Here are 16 crystals that contain titanium. We calculated their elastic constant C12, elastic constant C11 and volume per atom with PET-OMAD-S, using UPET.

| crystal | structure | C12 (GPa) | C11 (GPa) | volume per atom (Å³) |
|---|---|---|---|---|
| TiAlCu | P3m1 | 82 | 168 | 14.3 |
| Ti2Al5Mo | P4/mmm | 112 | 171 | 15.3 |
| Ti3Sn3N8 | P-6 | 115 | 138 | 15.1 |
| TiO | NiAs type | 129 | 431 | 9.3 |
| TiNb2Al | P4/mmm | 133 | 137 | 16.8 |
| TiGaAu2 | Heusler | 143 | 136 | 16.2 |
| TiTaN2 | P-3m1 | 146 | 469 | 10.1 |
| TiMoCN | P3m1 | 147 | 486 | 10.0 |
| TiNi | CsCl type | 153 | 178 | 13.1 |
| Ti3Al3C5 | P6_3/mmc | 155 | 413 | 10.5 |
| TiTaRuW | F-43m | 166 | 349 | 15.3 |
| TiTa5C6 | P-3m1 | 168 | 496 | 10.8 |
| TiAlPt2 | P4mm | 175 | 184 | 15.5 |
| TiNb2Mo3N6 | P3m1 | 197 | 506 | 10.0 |
| ZrTiIr4 | F-43m | 205 | 378 | 16.0 |
| Ti2Nb2CN3 | P4mm | 236 | 469 | 10.1 |

Put the volume per atom next to the elastic constant C11. Mostly, when one goes up, the other goes down. The trend isn't perfect. Compare ZrTiIr4 with TiAlCu. Volume per atom: 16.0 Å³ and 14.3 Å³. Elastic constant C11: 378 GPa and 168 GPa. So ZrTiIr4 has the larger volume per atom, but its elastic constant C11 is higher. The volume per atom of Ti3Sn3N8 is 15.1 Å³. For TiTaRuW it's 15.3 Å³. Almost the same. But the elastic constant C11 is 138 GPa for one and 349 GPa for the other.